### Table of mean nearest-neighbour distance and band gap for crystals of space group R-3m

The mean nearest-neighbour distance and band gap of 9 crystals of space group R-3m were calculated with SCAN. The program was GPAW. The results are in the table. The mean atomic mass needs no calculation of the crystal. The formula is enough.

| crystal | mean nearest-neighbour distance (Å) | mean atomic mass (u) | band gap (eV) |
|---|---|---|---|
| Y | 3.5481 | 88.9 | 0.000 |
| LiGaTe2 | 2.8680 | 83.0 | 0.000 |
| RhRu | 2.6723 | 102.0 | 0.000 |
| CuPt | 2.6298 | 129.3 | 0.000 |
| LiScS2 | 2.5970 | 29.0 | 1.940 |
| Rb2Sn2O3 | 2.3319 | 65.2 | 1.307 |
| BaHgO2 | 2.1494 | 92.5 | 2.882 |
| LiNbN2 | 2.1370 | 32.0 | 1.277 |
| Zr3SiO8 | 1.8943 | 35.8 | 3.099 |

Y has the largest mean nearest-neighbour distance in the table, 3.5481 Å. The smallest mean nearest-neighbour distance belongs to Zr3SiO8, with 1.8943 Å. As a rule, the band gap is smaller in the crystals whose mean nearest-neighbour distance is larger. The rule is not strict. Not every pair follows the trend. Take LiScS2 and LiNbN2, with a mean nearest-neighbour distance of 2.5970 Å and 2.1370 Å. The band gap values are 1.940 eV and 1.277 eV. So the band gap of LiScS2 is larger, against the trend. CuPt and LiScS2 have nearly the same mean nearest-neighbour distance, 2.6298 Å and 2.5970 Å. Their band gap differs clearly: 0.000 eV against 1.940 eV.